This memo collects calculated volume per atom, density of states near the Fermi level and density for 12 crystals of space group P4/mmm. The calculations were run with r2SCAN in VASP 6.6.1. The mean atomic mass column follows from the chemical formula and does not depend on the calculations.

| crystal | mean atomic mass (u) | volume per atom (Å³) | DOS within 0.2 eV of the Fermi level (states/eV per atom) | density (g/cm³) |
|---|---|---|---|---|
| GaPt6Sb | 170.25 | 15.8 | 0.4 | 17.9 |
| Pt2SeO | 121.28 | 15.3 | 0.6 | 13.2 |
| TlPd5As | 115.91 | 16.6 | 0.2 | 11.6 |
| Ta2CN | 96.98 | 10.9 | 0.4 | 14.8 |
| TaNbSi2 | 82.51 | 16.9 | 0.6 | 8.1 |
| NbWC2 | 75.19 | 10.9 | 0.4 | 11.5 |
| Zr2AsN | 67.84 | 16.5 | 0.4 | 6.8 |
| SrAgO2 | 56.87 | 14.9 | 0.2 | 6.4 |
| NbMoC2 | 53.22 | 10.8 | 0.5 | 8.2 |
| BaSc2SnO6 | 44.19 | 13.7 | 0.6 | 5.4 |
| LaTiAl2O6 | 33.67 | 10.1 | 0.1 | 5.6 |
| NaCa | 31.53 | 40.2 | 0.7 | 1.3 |

At the upper end of the density values is GaPt6Sb, with 17.9 g/cm³. At the lower end is NaCa, with 1.3 g/cm³. In most cases, a higher density goes together with a higher mean atomic mass. Comparing NbMoC2 with Zr2AsN shows an exception. The density of NbMoC2 is higher (8.2 g/cm³ against 6.8 g/cm³), while its mean atomic mass is lower (53.22 u against 67.84 u). The volume per atom explains the result. At 16.5 Å³, the atoms of Zr2AsN take up more room than those of NbMoC2, at 10.8 Å³. Since density is mean atomic mass divided by volume per atom, this makes Zr2AsN the less dense crystal despite its heavier atoms.